Below are the calculated minimum direct gap and elastic constant C12 of 8 crystals that contain iodine. The calculations used PBE+D3(BJ) as implemented in the unnamed code.

\begin{tabular}{lrrr}
\hline
crystal & structure & minimum direct gap (eV) & C12 (GPa) \\
\hline
CaPb3I8 & P-3m1 & 2.777 & 9 \\
Sc2I3Br3 & R3 & 2.340 & 10 \\
CdPbI4 & P3m1 & 2.219 & 13 \\
CdPbI4 & R-3m & 2.197 & 13 \\
ZnPbI4 & R-3m & 1.999 & 20 \\
LaBiI2O2 & P4mm & 1.926 & 33 \\
KYI2F2 & R3m & 0.748 & 23 \\
MgCdPI & P3m1 & 0.457 & 37 \\
\hline
\end{tabular}

Crystals with a higher elastic constant C12 tend to have a smaller minimum direct gap, though not in every case. The comparison of LaBiI2O2 with KYI2F2 runs against the tendency: the elastic constant C12 of LaBiI2O2 is higher (33 GPa against 23 GPa), whereas its minimum direct gap is larger (1.926 eV against 0.748 eV).